**Maximum shift of a host atom, outward shift of the neighbours and defect formation energy in point defects in crystals that contain germanium**

For 8 point defects in crystals that contain germanium, maximum shift of a host atom, outward shift of the neighbours and defect formation energy were calculated with PET-MAD-S 1.6, using UPET 0.3.1. The results are collected below.

```
crystal     crystal structure                                                                       defect  max. shift of a host atom (Å)  mean outward shift of neighbours (Å)  defect formation energy (eV)
SiGe6Sn3                  R3m                                   Sn vacancy (site 3 of 3), cell of 29 atoms                           0.46                                  -0.5                         2.427
ZnGeSb2                 I-42d                                                 Zn vacancy, cell of 31 atoms                           0.27                                  -0.3                         1.451
Ge7Sn                    P3m1  Ge-on-Sn antisite, +3% biaxial strain in the (0001) plane, cell of 32 atoms                           0.13                                  -0.1                        -0.001
Si3GeSn2C4                 Cm                   Ge-on-Sn antisite (next to 3 C and 1 Ge), cell of 30 atoms                           0.14                                  -0.1                        -0.321
Mo2SiGe3               Pmc2_1                                                 Si vacancy, cell of 23 atoms                           0.25                                  -0.1                         2.244
Si2Ge5Sn                 P3m1                            Ge-on-Si antisite (site 1 of 2), cell of 32 atoms                           0.04                                   0.0                        -0.062
GeSnSeS                   R3m                                                 Sn vacancy, cell of 27 atoms                           0.28                                   0.1                         0.547
Si2GeC                 P6_3mc                                           Ge-on-C antisite, cell of 32 atoms                           0.41                                   0.3                         0.221
```

For most crystals, the larger the maximum shift of a host atom, the higher the defect formation energy. Compare the Ge-on-C antisite in Si2GeC and the Si vacancy in Mo2SiGe3. With 0.41 Å, the maximum shift of a host atom of the Ge-on-C antisite in Si2GeC is larger than the 0.25 Å of the Si vacancy in Mo2SiGe3, yet its defect formation energy, 0.221 eV, is lower than 2.244 eV. The defect formation energy ranges from -0.321 eV for the Ge-on-Sn antisite in Si3GeSn2C4 to 2.427 eV for the Sn vacancy in SiGe6Sn3. Only neutral defects are considered, and the reference for exchanged atoms is the pure elements.